Crystals of space group Fm-3m that contain oxygen: lattice parameter a and density

This table covers 11 crystals of space group Fm-3m that contain oxygen. For each, it gives the lattice parameter a and density. We calculated them with PET-OMat-S in UPET.

```
crystal     a (Å)  density (g/cm³)
AlRuBi2O6  7.7616              9.1
Sr2MnCoO6  7.7739              5.4
La2MnFeO6  7.8531              6.6
Cd2CoTeO6  7.9002              6.8
BaCaTi2O6  7.9310              4.9
NaLaSn2O6  8.1465              6.1
Ba2HfTiO6  8.2301              7.1
Ba2CoWO6   8.2306              7.3
NaNdZr2O6  8.2636              5.2
BaCaZr2O6  8.3751              5.2
MnPd6O8    8.9827              7.5
```

- The smallest lattice parameter a belongs to AlRuBi2O6 (7.7616 Å). The largest belongs to MnPd6O8 (8.9827 Å).
- In this set, the density does not follow the lattice parameter a in any clear way.
- Compare Ba2CoWO6 and NaNdZr2O6. Their lattice parameter a is almost equal, at 8.2306 Å and 8.2636 Å. Their density differs, at 7.3 g/cm³ and 5.2 g/cm³.